For each of 15 point defects in crystals that contain mercury, the table records the defect formation energy and maximum shift of a host atom as calculated with PBEsol in VASP.

| crystal | crystal structure | defect | defect formation energy (eV) | max. shift of a host atom (Å) |
|---|---|---|---|---|
| MgCdHgSe3 | P3m1 | Hg-on-Mg antisite, cell of 24 atoms | 2.1 | 0.1 |
| Na6HgSb | P-6m2 | Sb-on-Na antisite (site 2 of 2), cell of 24 atoms | -0.6 | 1.0 |
| CdHgTeSe | R3m | Te-on-Hg antisite, cell of 28 atoms | 1.6 | 0.2 |
| LiHg2Bi | Heusler | Li-on-Hg antisite, cell of 32 atoms | -0.5 | 0.2 |
| Cd3HgS4 | P3m1 | Hg-on-Cd antisite (site 3 of 3), cell of 32 atoms | 0.9 | 0.0 |
| Zn3Hg2SeS4 | R3m | Zn-on-Hg antisite (next to 4 S), cell of 30 atoms | -1.4 | 0.2 |
| ZnCd2HgTe4 | P3m1 | Cd-on-Zn antisite, cell of 32 atoms | -0.1 | 0.1 |
| Zn2CdHg3Te6 | Cm | Hg-on-Zn antisite (site 2 of 2), cell of 24 atoms | 0.5 | 0.2 |
| CdHg2Te2Se | P3m1 | Te interstitial, cell of 25 atoms | 1.2 | 1.4 |
| Hg4TeSeS2 | P-4m2 | Hg interstitial, cell of 33 atoms | 1.1 | 2.2 |
| ZnHg4Te5 | R3m | Te vacancy (site 2 of 5), cell of 29 atoms | 1.5 | 1.9 |
| HgCdTe2 | R3m | Hg-on-Te antisite (next to 1 Cd and 3 Hg), cell of 28 atoms | 1.9 | 0.3 |
| Hg4Te3Se | P-43m | Se-on-Hg antisite, cell of 32 atoms | 1.3 | 0.3 |
| HgZnTe2 | P-4m2 | Zn interstitial, cell of 33 atoms | 1.8 | 0.1 |
| KHg2 | Imma | Hg vacancy, cell of 23 atoms | 0.1 | 0.1 |

The defect formation energy is highest for the Hg-on-Mg antisite in MgCdHgSe3 and lowest for the Zn-on-Hg antisite in Zn3Hg2SeS4, the two values being 2.1 eV and -1.4 eV. Within this set, knowing the defect formation energy of a crystal says little about its maximum shift of a host atom. Defect energies are given for neutral defects, with atoms exchanged with the pure elements.